# Table of defect formation energy, maximum shift of a host atom and outward shift of the neighbours for scandium vacancies

For 8 scandium vacancies, I computed the defect formation energy, maximum shift of a host atom and outward shift of the neighbours with MACE at the MACE-MPA-0 level, and the results are collected in the following table.

| crystal | crystal structure | defect | defect formation energy (eV) | max. shift of a host atom (Å) | mean outward shift of neighbours (Å) |
|---|---|---|---|---|---|
| SrSc2ZrO6 | Pmc2_1 | Sc vacancy, cell of 39 atoms | 10.6 | 0.770 | 0.26 |
| Sc3AlN4 | P4/mmm | Sc vacancy (site 2 of 2), cell of 31 atoms | 8.3 | 0.162 | 0.11 |
| Sc2AlN3 | Cmcm | Sc vacancy (site 1 of 2), cell of 23 atoms | 8.1 | 0.251 | 0.09 |
| Sc5Al2N7 | C2/m | Sc vacancy (site 2 of 3), cell of 41 atoms | 7.2 | 0.158 | 0.12 |
| ScGaN2 | P3m1 | Sc vacancy, cell of 35 atoms | 6.5 | 0.463 | 0.18 |
| ThSc3As4 | Pm-3m | Sc vacancy, cell of 31 atoms | 3.5 | 0.087 | 0.08 |
| ScTaInC | P-6m2 | Sc vacancy, cell of 31 atoms | 3.5 | 0.087 | 0.08 |
| Mg2Sc | P6_3/mmc | Sc vacancy, cell of 23 atoms | 1.6 | 0.046 | -0.02 |

The table shows a general trend of higher defect formation energies in crystals with larger maximum shifts of a host atom. The tendency does not hold for the Sc vacancy in ScGaN2 and the Sc vacancy in Sc3AlN4. The maximum shift of a host atom is 0.463 Å for the Sc vacancy in ScGaN2 and 0.162 Å for the Sc vacancy in Sc3AlN4, so it is larger for the Sc vacancy in ScGaN2, whereas the defect formation energy of the Sc vacancy in ScGaN2 (6.5 eV) is lower than that of the Sc vacancy in Sc3AlN4 (8.3 eV). Among these crystals, the defect formation energy reaches its maximum of 10.6 eV for the Sc vacancy in SrSc2ZrO6 and its minimum of 1.6 eV for the Sc vacancy in Mg2Sc. The energies listed are those of neutral defects, where atoms are exchanged with the pure elements.